The table lists the band gaps of 14 crystals of four elements, as calculated at the r2SCAN level with GPAW 26.7.0. Structural relaxation had been performed with PBEsol before the calculations reported here. The mean atomic mass is not a result of the calculations but follows directly from the chemical formula.

```
crystal             band gap (eV)  mean atomic mass (u)
NaBiTeSe (R3m)                1.5                 109.6
NiPdPt2Ge4 (Pm)               0.0                 105.7
Y2GaInSe6 (P-6m2)             0.0                  83.6
ZrHfSi2Ge2 (C2)               0.0                  78.5
AlGaInAs3 (Cm)                1.1                  72.7
ZnCdSeS (P3m1)                1.2                  72.2
Mg2Cd3Hg3O8 (Pm)              0.3                  69.7
BaSrHf2O6 (P4/mmm)            4.3                  67.8
CdPbTe2O6 (Pm)                1.9                  67.1
AlGa10SbP12 (P1)              0.5                  50.7
SrTi2PbO6 (I-42m)             2.2                  48.7
Al3GaAsP3 (R3m)               1.7                  39.8
Zr2Si3GeN8 (R-3m)             2.6                  32.2
Si2AsP3O14 (P1)               4.6                  22.4
```

- Although BaSrHf2O6 and CdPbTe2O6 have almost equal mean atomic masses (67.8 u and 67.1 u), a clear difference in the band gap is found, with 4.3 eV against 1.9 eV.
- Crystals with a higher mean atomic mass tend to have a smaller band gap.
- Not every pair fits. For NaBiTeSe the mean atomic mass is 109.6 u and the band gap is 1.5 eV. For Mg2Cd3Hg3O8 they are 69.7 u and 0.3 eV. The band gap of NaBiTeSe is larger, although its mean atomic mass is higher.
- A mean band gap of 2.7 eV is obtained for the 5 crystals that contain oxygen, compared with 1.0 eV for the rest.